## Results for the ionisation energy and minimum direct gap of films that contain oxygen

For 9 films that contain oxygen, the ionisation energy and minimum direct gap were computed at the AM05 level with Quantum ESPRESSO 7.5. The values are given in the table. The crystal structures had been relaxed with PBEsol before these calculations.

| crystal | crystal structure | film | ionisation energy (eV) | minimum direct gap (eV) |
|---|---|---|---|---|
| Al3GaO6(100) | – | 12 Å, Ga at the surface | 7.078 | 3.77 |
| ScInO3(001) | C2/m | 13.1 Å | 6.397 | 2.84 |
| Al2O3(001) | C2/m | 10.9 Å | 6.543 | 2.72 |
| SiO2(100) | P4_12_12 | 10.1 Å | 6.992 | 2.34 |
| TiO2(010) | Pbca | 13.8 Å | 7.689 | 2.32 |
| CdGeSnO4(010) | – | 10 Å, Ge at the surface | 5.943 | 2.13 |
| ZnO(110) | zinc blende | 9.7 Å | 5.939 | 1.16 |
| TiSiO4(001) | P2_1 | 4.8 Å | 6.200 | 1.09 |
| Cd2SnO4(010) | – | 10 Å, Cd at the surface | 5.840 | 0.68 |

Of the crystals listed, Al3GaO6(100) had the largest minimum direct gap (3.77 eV) and Cd2SnO4(010) the smallest (0.68 eV). Crystals with a higher ionisation energy mostly showed a larger minimum direct gap as well. One deviation concerned TiO2(010) and ScInO3(001). Although TiO2(010) had the higher ionisation energy, with 7.689 eV against 6.397 eV, its minimum direct gap (2.32 eV) was smaller than that of ScInO3(001) (2.84 eV).